## Table of density and volume per atom for crystals that contain tellurium

The table below lists 13 crystals that contain tellurium. For each crystal it gives the density and volume per atom. All values were calculated with BEEF-vdW in VASP.

```
crystal        structure  density (g/cm³)  volume per atom (Å³)
Cu4TeSe5            I4/m            6.559                 19.66
Zr6TeSe5           P-62m            7.074                 20.93
Zr2TeSe             Amm2            7.234                 22.32
Zr3Te2Se            Cmcm            7.308                 23.02
Ag4TeSe5            I4/m            6.822                 23.22
Ga2CuAgTe2SeS         P1            5.274                 26.65
Cu2SiTe3            Imm2            5.428                 27.43
Ti3Te5Se              R3            5.680                 27.95
MgZnTeSe              Cc            4.260                 28.87
SiTe2          CdI2 type            5.338                 29.38
CdCu2SnTe4         I-42m            5.622                 32.07
Zn2Cd2Te3Se         P3m1            5.283                 32.11
ScInTe2             R-3m            5.325                 32.35
```

The density is highest for Zr3Te2Se. Its value is 7.308 g/cm³. The density is lowest for MgZnTeSe. Its value is 4.260 g/cm³. The volume per atom and the density tend to move in opposite directions. Where the volume per atom is larger, the density is usually lower. A few crystals may not follow this. The trend has exceptions, and CdCu2SnTe4 and Ga2CuAgTe2SeS are one example. CdCu2SnTe4 has a larger volume per atom than Ga2CuAgTe2SeS (32.07 Å³ versus 26.65 Å³). Still, the density of CdCu2SnTe4 is higher (5.622 g/cm³ versus 5.274 g/cm³). Compare CdCu2SnTe4 with Ga2CuAgTe2SeS. The crystal CdCu2SnTe4 has more room per atom. Yet CdCu2SnTe4 is denser. This is because its atoms are heavier on average, at 108.58 u compared with 84.64 u. Since density is mean atomic mass divided by volume per atom, this fully explains the result. The table contains 3 crystals that contain zirconium. For these, the mean density comes to 7.205 g/cm³. For all others it comes to 5.559 g/cm³. Calculations like these cannot tell us whether every one of these crystals can be made. Some of them exist only on paper.